# Table of elastic constant C12, elastic constant C13 and Young's modulus for crystals of space group R-3m

Below are the elastic constant C12, elastic constant C13 and Young's modulus of 9 crystals of space group R-3m. These were computed, not measured. We used LDA as run in SIESTA.

| crystal | C12 (GPa) | C13 (GPa) | Young's modulus (GPa) |
|---|---|---|---|
| AlAu | 109.3 | 131.7 | 78.37 |
| AlAg | 108.7 | 79.1 | 90.60 |
| InAgO2 | 80.4 | 101.9 | 80.39 |
| CdPbSe2 | 48.3 | 54.6 | 77.48 |
| SiGe | 46.5 | 35.8 | 134.09 |
| MgPbSe2 | 37.9 | 46.9 | 86.19 |
| Bi2Se3 | 30.0 | 37.6 | 74.07 |
| Sn2TeSe | 26.1 | 42.3 | 82.44 |
| LiYTe2 | 22.2 | 22.9 | 61.38 |

The elastic constant C12 was highest for AlAu (109.3 GPa) and lowest for LiYTe2 (22.2 GPa). A higher elastic constant C12 generally went with a higher elastic constant C13. This was a tendency, not a strict rule. An exception appeared with SiGe. Its elastic constant C12 of 46.5 GPa exceeded the 26.1 GPa of Sn2TeSe. Its elastic constant C13 of 35.8 GPa was nonetheless lower than that of Sn2TeSe, which was 42.3 GPa. Among the crystals that contain selenium, 4 in all, the elastic constant C12 averaged 35.6 GPa. The remaining crystals averaged 73.4 GPa.